Crystals that contain scandium: calculated band gap and effective electron mass

Using VASP with r2SCAN, band gap and effective electron mass were calculated for 8 crystals that contain scandium. The table gives the results.

| crystal | band gap (eV) | electron mass (mₑ) |
|---|---|---|
| ScAg2AsS4 (P2/m) | 0.404 | 0.20 |
| ScAlGa6N8 (C2/m) | 1.148 | 0.23 |
| Y2ScInN4 (R3m) | 1.234 | 0.40 |
| YSc3Al2N6 (Pm) | 1.415 | 0.53 |
| Sc5Al3N8 (P3m1) | 1.769 | 0.63 |
| ScInS2 (R-3m) | 0.628 | 0.87 |
| ScOF (P2_1/c) | 5.024 | 2.59 |
| Sc2SO2 (I4/mmm) | 2.167 | 5.00 |

Between ScAg2AsS4 (0.404 eV) and ScOF (5.024 eV) lies the whole spread of band gap in this table. Crystals with a larger band gap mostly have a larger effective electron mass as well, though not in every case. Not every pair fits. Y2ScInN4 has 1.234 eV for the band gap and ScInS2 has 0.628 eV, but the effective electron mass of Y2ScInN4 (0.40 mₑ) is smaller than that of ScInS2 (0.87 mₑ).